The table below collects the minimum direct gaps for 8 crystals that contain calcium, computed with HSE06@PBE in GPAW. Just so it's clear where the structures come from, they had been relaxed with PBEsol beforehand, not with the method used for these values. Keep in mind that the mean atomic mass is not an output of the calculations, because the formula fixes it.

```
crystal     structure  mean atomic mass (u)  minimum direct gap (eV)
CaZrO3           P4mm                 35.86                     5.67
CaCN2            R-3m                 20.03                     5.65
Ca2ZrSnO6       Fm-3m                 38.61                     5.44
SrCaZrHfO6      F-43m                 49.34                     5.40
CaHgF4           Cmmm                 52.78                     4.60
CaWPb2O6        Fm-3m                 73.43                     4.06
CaZrS3           Pnma                 45.50                     1.48
Ca3SbN          Pm-3m                 51.20                     1.33
```

There's a trend here: go to a larger minimum direct gap and the mean atomic mass tends to be lower. Take CaHgF4 and CaZrS3, though. The minimum direct gap of CaHgF4 is larger, 4.60 eV to 1.48 eV, but its mean atomic mass, at 52.78 u, is higher than the 45.50 u of CaZrS3. Some of these crystals exist only on paper, and calculations of this kind cannot tell whether all of them can be made.